Crystals of space group Pm that contain silicon: densities of states at the Fermi level

This page gathers densities of states at the Fermi level for 9 crystals of space group Pm that contain silicon. None of these numbers are measured. They come from r2SCAN calculations run in the unnamed code. We did not relax the structures with the same method. They had already been relaxed with PBE. The mean atomic mass column is not computed by the method. It is fixed by the formula of each crystal.

| crystal | mean atomic mass (u) | DOS at the Fermi level (states/eV per atom) |
|---|---|---|
| PdPtIr2Si4 | 99.8 | 0.132 |
| CoPtSiGe | 88.7 | 0.174 |
| PtIr3Si3Ge | 116.1 | 0.220 |
| PdPtSiGe | 100.6 | 0.249 |
| Co3PtSi3Ge | 66.1 | 0.281 |
| Ni3PtSi3Ge | 66.0 | 0.289 |
| NiPtSiGe | 88.6 | 0.294 |
| Ni2PdPtSi4 | 66.4 | 0.344 |
| Ti3PtSi3Ge | 61.9 | 0.575 |

- If you compare pairs of crystals, the one with the higher density of states at the Fermi level mostly has the lower mean atomic mass.
- An example that breaks the pattern: PtIr3Si3Ge (density of states at the Fermi level 0.220 states/eV per atom, mean atomic mass 116.1 u) and PdPtIr2Si4 (density of states at the Fermi level 0.132 states/eV per atom, mean atomic mass 99.8 u). Although the density of states at the Fermi level of PtIr3Si3Ge is higher, its mean atomic mass is higher.
- Ni3PtSi3Ge and NiPtSiGe have nearly the same density of states at the Fermi level (0.289 states/eV per atom and 0.294 states/eV per atom), but their mean atomic mass differs clearly: 66.0 u against 88.6 u.